# Calculated distance to the site's neighbours and change in volume per atom: point defects in crystals that contain palladium

For each of 9 point defects in crystals that contain palladium, the table gives distance to the site's neighbours and change in volume per atom. These are PBEsol results obtained with the unnamed code.

| crystal | crystal structure | defect | mean distance to neighbours (Å) | change in volume (%) |
|---|---|---|---|---|
| Ga5Pd | I4/mcm | Si-doped, cell of 24 atoms | 2.4353 | −0.4 |
| PdPtSi2 | P2_1/m | Ge-doped, −3% biaxial strain in the (010) plane, cell of 32 atoms | 2.6261 | 0.4 |
| Cu3Pd | Cu3Au type | 3.7% Au | 2.6512 | 1.5 |
| NiPd2RuGe2 | P-4m2 | Au-doped, cell of 24 atoms | 2.9093 | 1.1 |
| CaPdBN | P4/nmm | S-doped, cell of 32 atoms | 1.8660 | 2.5 |
| Ti2Pd | I4/mmm | Zr-doped, cell of 27 atoms | 2.9586 | 1.5 |
| GaNiPdAs | Pmn2_1 | Pt-doped, cell of 32 atoms | 2.6629 | 0.2 |
| PdTe | NiAs type | Bi-doped, cell of 32 atoms | 2.8460 | 0.3 |
| LaPd2Sb2 | P4/nmm | 12.5% Pb | 2.7371 | 0.6 |

No clear connection between change in volume per atom and distance to the site's neighbours is apparent here.